Calculated defect formation energy and density of states near the Fermi level of point defects in crystals that contain lanthanum

Each of the 9 point defects in crystals that contain lanthanum in the table was calculated with r2SCAN using the unnamed plane-wave code, and the columns give their defect formation energy and density of states near the Fermi level.

```
crystal    crystal structure                                                                     defect  defect formation energy (eV)  DOS within 0.4 eV of the Fermi level (states/eV per atom)
LaRu4P12                Im-3                                          Ru interstitial, cell of 35 atoms                         1.359                                                      0.165
LaB5C                   P4mm                                  B vacancy (1-fold site), cell of 55 atoms                         0.741                                                      0.175
LaOs4As12               Im-3                                        Os-on-As antisite, cell of 34 atoms                         2.512                                                      0.188
LaYAl6                 P-6m2                                          Al interstitial, cell of 49 atoms                         2.320                                                      0.281
La2MgIn9               P-3m1                                          La interstitial, cell of 37 atoms                        −1.913                                                      0.482
LaS                rock salt                                           H interstitial, cell of 33 atoms                        −0.097                                                      0.514
La3Pd4                   R-3                                 Pd vacancy (site 1 of 3), cell of 27 atoms                         1.436                                                      0.630
La3AlO                 Pm-3m                                               Al vacancy, cell of 39 atoms                         2.899                                                      0.705
LaAu                    Cmcm  B interstitial, −0.5% biaxial strain in the (001) plane, cell of 25 atoms                         1.188                                                      0.752
```

The density of states near the Fermi level does not follow the defect formation energy in any recognisable way here. Of the crystals listed, the B interstitial in LaAu has the highest density of states near the Fermi level, 0.752 states/eV per atom, and the Ru interstitial in LaRu4P12 the lowest, 0.165 states/eV per atom. Each defect is neutral, and its energy is given for atoms exchanged with the pure elements.